The transverse speed of sound and bulk modulus of crystals of space group Cm

Each row of the table is one of 9 crystals of space group Cm. The transverse speed of sound and bulk modulus are given for each. The calculations used MACE-MPA-0+D3(BJ) and were run in MACE.

```
crystal         transverse speed of sound (km/s)  bulk modulus (GPa)
MgZn2Be2O5                                 3.788              144.17
Ga5InAs5P                                  2.523               72.83
ScAlO3                                     4.531              134.96
Sc3Al4GaN8                                 4.288              163.95
MnCdSe2                                    1.453               44.08
ScGa2InO6                                  2.091              111.46
AlGa3In2Sb2As4                             2.239               59.19
Ba2Zr3HfSn2O12                             3.244              143.09
Ga6AsP5                                    3.083               84.04
```

Now compare transverse speed of sound and bulk modulus. Crystals with a higher transverse speed of sound mostly have a higher bulk modulus as well. This is a tendency, not a strict rule. Here is a case that breaks the rule. Ga5InAs5P has a transverse speed of sound of 2.523 km/s, ScGa2InO6 one of 2.091 km/s. So the transverse speed of sound is higher for Ga5InAs5P. Its bulk modulus is 72.83 GPa, though, and that is lower than 111.46 GPa for ScGa2InO6. Another exception is ScAlO3 compared with MgZn2Be2O5. The transverse speed of sound of ScAlO3 is higher (4.531 km/s vs. 3.788 km/s). Its bulk modulus, however, is lower (134.96 GPa vs. 144.17 GPa). In this set, ScAlO3 has the highest transverse speed of sound: 4.531 km/s. MnCdSe2 lies at the other end, with 1.453 km/s. Compare two groups. Group one: the 3 crystals that contain indium, with a mean transverse speed of sound of 2.284 km/s. Group two: the rest, with 3.398 km/s.